The density and volume per atom of 10 crystals of two elements follow. They were calculated with UPET, using PET-OMat-S. The mean atomic mass is not a calculated result. It follows from the formula.

\begin{tabular}{lrrrr}
\hline
crystal & structure & density (g/cm³) & mean atomic mass (u) & volume per atom (Å³) \\
\hline
Fe7Ni & Pmmm & 8.1 & 56.20 & 11.513 \\
PtTe2 & CdI2 type & 9.6 & 150.09 & 26.065 \\
Na3P & ReO3 type & 1.0 & 24.99 & 41.729 \\
Al2Au & CdI2 type & 8.1 & 83.64 & 17.132 \\
NbCr2 & cubic Laves & 7.8 & 65.63 & 14.001 \\
TaMo & P4/nmm & 13.6 & 138.45 & 16.904 \\
MgAg3 & P6\_3/mmc & 8.0 & 86.98 & 17.971 \\
W6Mo & Fmmm & 17.6 & 171.28 & 16.116 \\
CuW & Pmma & 14.6 & 123.69 & 14.110 \\
Mn7Co & Pmmm & 8.3 & 55.44 & 11.114 \\
\hline
\end{tabular}

No consistent relation between the density and the volume per atom appears in this set. Density is the mean atomic mass divided by the volume per atom. With mass in u and volume in Å³, multiply by 1.6605 to get g/cm³. Na3P has the largest volume per atom in the table, 41.729 Å³. Mn7Co has the smallest volume per atom, 11.114 Å³.